Calculated ionisation energy, surface energy and electron affinity for films with (110) faces

Values of ionisation energy, surface energy and electron affinity were calculated for 7 films with (110) faces using PBEsol in GPAW 26.7.0 and are tabulated here.

<table>
<tr><th>crystal</th><th>crystal structure</th><th>film</th><th>ionisation energy (eV)</th><th>surface energy (J/m²)</th><th>electron affinity (eV)</th></tr>
<tr><td>BAs(110)</td><td>zinc blende</td><td>13.5 Å</td><td>5.11</td><td>1.7</td><td>4.9</td></tr>
<tr><td>GaP(110)</td><td>zinc blende</td><td>17.3 Å</td><td>5.29</td><td>0.9</td><td>4.3</td></tr>
<tr><td>ZnTe(110)</td><td>zinc blende</td><td>17.2 Å</td><td>5.12</td><td>0.3</td><td>3.5</td></tr>
<tr><td>AlN(110)</td><td>rock salt</td><td>10.0 Å</td><td>4.57</td><td>3.4</td><td>3.5</td></tr>
<tr><td>Ti2N2O(110)</td><td>Cmc2_1</td><td>5.1 Å</td><td>4.88</td><td>1.2</td><td>2.6</td></tr>
<tr><td>Li2S(110)</td><td>antifluorite</td><td>6.1 Å</td><td>5.32</td><td>0.6</td><td>2.2</td></tr>
<tr><td>RbBr(110)</td><td>rock salt</td><td>12.1 Å</td><td>5.46</td><td>0.2</td><td>1.7</td></tr>
</table>

- Crystals with a higher ionisation energy tend to have a lower surface energy, though not without exception.
- One exception is BAs(110) compared with Ti2N2O(110). Its ionisation energy of 5.11 eV exceeds the 4.88 eV of Ti2N2O(110), while its surface energy of 1.7 J/m² is higher than the 1.2 J/m² of Ti2N2O(110).
- The largest and smallest values of surface energy are found for AlN(110) (3.4 J/m²) and RbBr(110) (0.2 J/m²) respectively.